None of the values in this table are measured. The maximum zone-centre phonon frequency without LO shift, Poisson's ratio, transverse speed of sound and shear modulus of these 7 crystals that contain iodine come from PET-OMAD-S calculations carried out in UPET.

\begin{tabular}{lrrrrr}
\hline
crystal & structure & max. phonon at Γ, no LO shift (cm⁻¹) & Poisson's ratio & transverse speed of sound (km/s) & shear modulus (GPa) \\
\hline
LiIO3 & P6\_3 & 730.67 & 0.1899 & 2.5 & 30.26 \\
Ca2SbI & R-3m & 199.31 & 0.2550 & 2.0 & 15.63 \\
SrIF & P4/nmm & 280.79 & 0.2286 & 1.7 & 14.25 \\
Cu2IN & C2 & 739.28 & 0.4243 & 1.5 & 12.19 \\
Cs2GeSnI6 & P4/m & 117.50 & 0.2867 & 1.4 & 9.06 \\
CsI & CsCl type & 53.88 & 0.2258 & 1.3 & 8.13 \\
LiI & zinc blende & 260.68 & 0.4327 & 0.8 & 2.06 \\
\hline
\end{tabular}

The shear modulus runs from 2.06 GPa for LiI up to 30.26 GPa for LiIO3. Here the order by shear modulus and the order by transverse speed of sound are identical for every crystal in the table.